For 11 crystals of four elements, the mean nearest-neighbour distance, elastic constant C11 and shear modulus were calculated with PET-OMat-S using UPET 0.3.1. The results are collected in the following table. Mean atomic masses are included for reference. They follow from the formula and are not outputs of the calculations.

| crystal | mean nearest-neighbour distance (Å) | C11 (GPa) | shear modulus (GPa) | mean atomic mass (u) |
|---|---|---|---|---|
| TiCoRuSi6 (I4mm) | 2.417 | 168.3 | 64.92 | 41.8 |
| TiNbAl2Pt4 (P4/mmm) | 2.761 | 238.9 | 60.67 | 121.9 |
| Sc2Co3Ru3C2 (P-4m2) | 2.123 | 397.9 | 111.54 | 59.4 |
| NbRu4MoC6 (P-6m2) | 2.163 | 465.4 | 124.66 | 55.4 |
| VMoSi2C4 (P3m1) | 1.917 | 327.8 | 83.42 | 31.4 |
| Si3GePbC5 (R3m) | 1.931 | 349.9 | 126.54 | 42.4 |
| V3Mn3SnPb (P-6m2) | 2.529 | 157.3 | 54.29 | 80.4 |
| Mg6Zn2GaN (P4/mmm) | 2.437 | 89.6 | 15.60 | 36.0 |
| CoNiPd2Ge2 (P-6m2) | 2.495 | 274.2 | 55.76 | 79.3 |
| Mg2Cu4Te3S3 (P3m1) | 2.362 | 67.4 | 10.20 | 65.1 |
| Ga3In2As4P (I-4m2) | 2.527 | 105.3 | 32.33 | 76.9 |

The shear modulus ranges from 10.20 GPa for Mg2Cu4Te3S3 to 126.54 GPa for Si3GePbC5. There is a general tendency for the shear modulus to be higher in crystals with a higher elastic constant C11. One departure from the trend concerns CoNiPd2Ge2 and TiCoRuSi6. With an elastic constant C11 of 274.2 GPa, CoNiPd2Ge2 lies above TiCoRuSi6 at 168.3 GPa, but its shear modulus, 55.76 GPa, is lower than that of TiCoRuSi6, 64.92 GPa.

These results do not demonstrate that all of the crystals can be made, and some exist only as hypothetical structures.